**The elastic constant C12, minimum optical phonon frequency and transverse speed of sound of crystals that contain manganese from calculations**

This table gives calculated elastic constant C12, minimum optical phonon frequency and transverse speed of sound for 15 crystals that contain manganese. All values come from PBEsol calculations that we run in GPAW.

| crystal | C12 (GPa) | min. optical phonon at Γ (cm⁻¹) | transverse speed of sound (km/s) |
|---|---|---|---|
| MnFeNi (P3m1) | 205.11 | 126 | 4.1 |
| MnNi3 (Cu3Au type) | 162.86 | 224 | 3.5 |
| MnCr3AlGa (P4mm) | 132.71 | 151 | 4.1 |
| MnAl2Mo3 (P4mm) | 124.19 | 114 | 3.6 |
| MnNiSb (half-Heusler) | 96.91 | 187 | 2.7 |
| MnZn2Au (P4/mmm) | 78.09 | 76 | 2.0 |
| MnZnSe2 (P-3m1) | 57.87 | 84 | 1.8 |
| MnSi2 (P4/mmm) | 44.84 | 210 | 4.6 |
| KMnH3 (cubic perovskite) | 28.40 | 191 | 3.6 |
| MnInCl3 (R3m) | 25.65 | 22 | 2.0 |
| KMnAgS2 (I-4m2) | 21.75 | 67 | 1.8 |
| CaMnF6 (Fm-3m) | 14.77 | −42 | 3.1 |
| Rb2MnF6 (Fm-3m) | 13.93 | 69 | 1.6 |
| MnCd2 (P4/mmm) | 13.75 | 53 | 2.0 |
| MnZn2 (P4/mmm) | 9.78 | 53 | 2.5 |

Of all the crystals here, MnNi3 shows the highest minimum optical phonon frequency, at 224 cm⁻¹, while CaMnF6 shows the lowest minimum optical phonon frequency, at −42 cm⁻¹. As a rule, the table shows a higher minimum optical phonon frequency for crystals whose elastic constant C12 is higher.

MnFeNi does not follow this trend. Its elastic constant C12 is higher than that of MnSi2 (205.11 GPa against 44.84 GPa), but its minimum optical phonon frequency is lower (126 cm⁻¹ against 210 cm⁻¹). The 3 crystals that contain nickel have a mean minimum optical phonon frequency of 179 cm⁻¹, while the others average 87 cm⁻¹. When the table gives a negative phonon frequency, we read it as an imaginary frequency. It indicates that the crystal is not stable in the structure we use here.